### Mean nearest-neighbour distance and density of crystals of space group Cmmm: calculated values

Calculations with MACE-MPA-0 in MACE 0.3.16 provided the mean nearest-neighbour distance and density of the 17 crystals of space group Cmmm collected in the following table. The column for mean atomic mass is derived from the composition of each crystal rather than from the calculations.

```
crystal	mean nearest-neighbour distance (Å)	density (g/cm³)	mean atomic mass (u)
TiVO4	1.96	4.258	27
NbVO4	2.01	4.943	35
Al2Co	2.49	4.861	38
MoSnO4	2.05	6.240	46
Ti2AlCu	2.75	5.054	47
Nb4CN3	2.20	7.957	53
TaAsO4	2.03	7.075	53
MnPbO4	1.98	7.368	54
TaInO4	2.03	7.745	60
Sr2ZrHfP4	2.80	5.160	71
ZrTiSe4	2.58	4.968	76
ZrHfSe4	2.64	6.028	98
TaWGe4	2.75	11.404	109
Hf2VRh	2.82	12.051	128
ZrW	2.89	12.171	138
TiTa3	2.84	13.697	148
AuPt	2.80	19.268	196
```

The mean nearest-neighbour distance ranges from 1.96 Å for TiVO4 to 2.89 Å for ZrW. In general, the mean atomic mass tends to be higher where the mean nearest-neighbour distance is larger. A counterexample is provided by Al2Co and MnPbO4. With a mean nearest-neighbour distance of 2.49 Å, Al2Co exceeds the 1.98 Å of MnPbO4 in this respect, yet its mean atomic mass is lower: 38 u, as opposed to 54 u for MnPbO4. Hf2VRh and AuPt have nearly the same mean nearest-neighbour distance, 2.82 Å and 2.80 Å, yet their mean atomic masses differ clearly, at 128 u and 196 u.